PBE calculations in VASP 6.6.1 gave the change in volume per atom and substitution energy listed here for 14 point defects in crystals that contain tellurium.

```
crystal      crystal structure                                                               defect  change in volume (%)  substitution energy (eV)
PtTeSe                    P3m1                                            P-doped, cell of 27 atoms                −1.189                       0.4
Ca3TeC                   Pm-3m                                            I-doped, cell of 35 atoms                 0.444                       1.1
RuTe2                     Pnnm                                           Ta-doped, cell of 24 atoms                 2.183                       1.4
Sb4Te3Se3                  P-1                                           Br-doped, cell of 30 atoms                 3.427                      −0.2
Cd3TeSeS                  P3m1                                           As-doped, cell of 36 atoms                 0.178                       1.7
Sn2TeS3                   Ima2                                           In-doped, cell of 24 atoms                −1.908                      −0.1
Cd2TeSe                    R3m                                           As-doped, cell of 28 atoms                −0.373                       1.7
ZnCd3Te2Se2               P3m1                                           In-doped, cell of 32 atoms                 0.884                       0.7
MgTe                  wurtzite  I-doped, −0.5% biaxial strain in the (0001) plane, cell of 36 atoms                 0.771                       1.5
Zn2TeSe                   P3m1                                            I-doped, cell of 36 atoms                 3.137                       1.3
PdTeSe                    P3m1                                            S-doped, cell of 27 atoms                −0.662                       0.3
ZnHg4Te5                   R3m                                           Sb-doped, cell of 30 atoms                −0.399                       0.8
ZnTe               zinc blende                                           Ag-doped, cell of 32 atoms                 0.359                       1.2
CdHgTeS                     P2                                            P-doped, cell of 24 atoms                −3.115                       1.2
```

At 3.427 %, the change in volume per atom of Br-doped Sb4Te3Se3 is the largest in the table. At −3.115 %, that of P-doped CdHgTeS is the smallest. Across these crystals, change in volume per atom and substitution energy do not follow each other in any clear way. Averaged over the 3 crystals that contain sulfur, the change in volume per atom is −1.615 %. For the others it is 0.780 %.